11 crystals that contain chlorine, effective electron mass, mean nearest-neighbour distance and band gap. All values calculated with PBEsol in the unnamed code.

```
crystal               structure  electron mass (mₑ)  mean nearest-neighbour distance (Å)  band gap (eV)
Ag10P2S8ICl3                 Cm                0.21                               2.3361          1.210
Ca4BrClF6                    Pm                0.56                               2.3558          5.013
RbKAl2Cl8                  Cmmm                0.48                               2.5082          3.629
Ba4Cl3F5                     Pm                0.76                               2.6820          5.638
Cs2CuBiCl6                Fm-3m                0.38                               2.7300          0.853
BaPbIClF2                    Pm                0.81                               2.7631          3.345
Cs4Sn4BrCl11                 Pm                0.88                               2.8309          2.943
Cs2InAgBr3Cl3              Fmm2                0.20                               2.8317          0.308
Cs2GePbCl6                Fm-3m                0.20                               2.8681          1.194
CsPbCl3        cubic perovskite                0.25                               3.0417          1.831
Cs6Cl4O                    R-3c                0.39                               3.0525          2.262
```

- Effective electron mass and band gap tend to rise together: where effective electron mass is larger, band gap is mostly larger.
- Cs4Sn4BrCl11 and Ca4BrClF6 depart from this. The effective electron mass of Cs4Sn4BrCl11 is larger (0.88 mₑ against 0.56 mₑ), but its band gap is smaller (2.943 eV against 5.013 eV).
- The same departure occurs for Cs2CuBiCl6 relative to Ag10P2S8ICl3: with effective electron mass at 0.38 mₑ against 0.21 mₑ, the band gap of Cs2CuBiCl6 is smaller, at 0.853 eV against 1.210 eV.
- The 3 crystals that contain fluorine have a mean effective electron mass of 0.71 mₑ, the others one of 0.37 mₑ.